## Crystals that contain antimony: calculated formation energy, density and maximum zone-centre phonon frequency without LO shift

The following table summarizes the formation energy, density and maximum zone-centre phonon frequency without LO shift calculated for 18 crystals that contain antimony, where every calculation used PET-OMat-S in UPET. Calculations of this kind do not show whether all of these crystals can be made, and some of them exist only on paper.

```
crystal      structure  formation energy (eV/atom)  density (g/cm³)  max. phonon at Γ, no LO shift (cm⁻¹)
Sr4NbSbS8         C2/m                      -1.349             3.66                                   347
ThSbTe          P4/nmm                      -1.049             8.83                                   151
Al5Sb2P3           R3m                      -0.357             3.22                                   425
Ga8SbAs2P5         R3m                      -0.329             4.51                                   361
Ta3SbS10          P4mm                      -0.288             3.01                                   497
AlGaSbP           Pmm2                      -0.265             4.11                                   381
Ga5SbP6           P3m1                      -0.249             4.06                                   351
GaNi2Sb         Pmn2_1                      -0.236             8.32                                   234
NaSnSb          P4/nmm                      -0.130             4.25                                   162
Ga3Sb2P5         I-4m2                      -0.041             4.20                                   349
Ni7Sb            Fm-3m                      -0.032             9.34                                   303
AlIn3Bi2Sb2         Cm                      -0.029             5.86                                   280
Al2Sb2AsP3        Amm2                       0.003             3.80                                   430
Mg2CdCu3Sb4      P-42m                       0.048             5.54                                   220
AlGaTl4Sb6          Pm                       0.058             6.35                                   271
In6Sb5N          P-4m2                       0.061             5.64                                   284
AlIn5Sb6          Immm                       0.090             6.58                                   206
InAg4Sn2Sb      I4/mmm                       0.161             7.60                                   120
```

- The maximum zone-centre phonon frequency without LO shift ranges from 120 cm⁻¹ for InAg4Sn2Sb to 497 cm⁻¹ for Ta3SbS10.
- The density tends to decrease as the maximum zone-centre phonon frequency without LO shift increases, so that crystals whose maximum zone-centre phonon frequency without LO shift is higher mostly show a lower density.
- For Ni7Sb and NaSnSb the tendency does not hold. With 303 cm⁻¹, the maximum zone-centre phonon frequency without LO shift of Ni7Sb is higher than the 162 cm⁻¹ of NaSnSb, yet its density, 9.34 g/cm³, is higher than 4.25 g/cm³.
- For the 6 crystals that contain phosphorus, the mean maximum zone-centre phonon frequency without LO shift amounts to 383 cm⁻¹, whereas the other crystals have a mean of 256 cm⁻¹.